Maximum shift of a host atom and outward shift of the neighbours of mercury vacancies

The maximum shift of a host atom and outward shift of the neighbours of 8 mercury vacancies are collected here. Each value is the result of a calculation with SevenNet-l3i5 in SevenNet 0.13.0.

```json
[
  {"crystal": "Cd2Hg3Te3Se2", "crystal structure": "Cm", "defect": "Hg vacancy (site 3 of 3), cell of 29 atoms", "max. shift of a host atom (Å)": 0.332, "mean outward shift of neighbours (Å)": -0.3},
  {"crystal": "Ba2CuHgS4", "crystal structure": "P4/mmm", "defect": "Hg vacancy, cell of 31 atoms", "max. shift of a host atom (Å)": 0.669, "mean outward shift of neighbours (Å)": 0.2},
  {"crystal": "ZnHgS2", "crystal structure": "R3m", "defect": "Hg vacancy, cell of 27 atoms", "max. shift of a host atom (Å)": 0.342, "mean outward shift of neighbours (Å)": -0.3},
  {"crystal": "Mg3Zn3CdHg5S12", "crystal structure": "P31m", "defect": "Hg vacancy (site 2 of 3), cell of 23 atoms", "max. shift of a host atom (Å)": 0.300, "mean outward shift of neighbours (Å)": -0.2},
  {"crystal": "Hg2SeS", "crystal structure": "P3m1", "defect": "Hg vacancy (next to 1 S and 3 Se), cell of 35 atoms", "max. shift of a host atom (Å)": 0.332, "mean outward shift of neighbours (Å)": -0.3},
  {"crystal": "CdHg2Se3", "crystal structure": "P3m1", "defect": "Hg vacancy (site 1 of 2), cell of 23 atoms", "max. shift of a host atom (Å)": 0.252, "mean outward shift of neighbours (Å)": -0.2},
  {"crystal": "HgPd", "crystal structure": "P4/mmm", "defect": "Hg vacancy, cell of 31 atoms", "max. shift of a host atom (Å)": 0.189, "mean outward shift of neighbours (Å)": 0.0},
  {"crystal": "InHg", "crystal structure": "R-3m", "defect": "Hg vacancy, cell of 31 atoms", "max. shift of a host atom (Å)": 0.305, "mean outward shift of neighbours (Å)": 0.0}
]
```

Knowing the maximum shift of a host atom of a crystal here says little about its outward shift of the neighbours. The maximum shift of a host atom is largest for the Hg vacancy in Ba2CuHgS4, at 0.669 Å, and smallest for the Hg vacancy in HgPd, at 0.189 Å. The mean maximum shift of a host atom is 0.411 Å for the 4 crystals that contain sulfur and 0.270 Å for all others.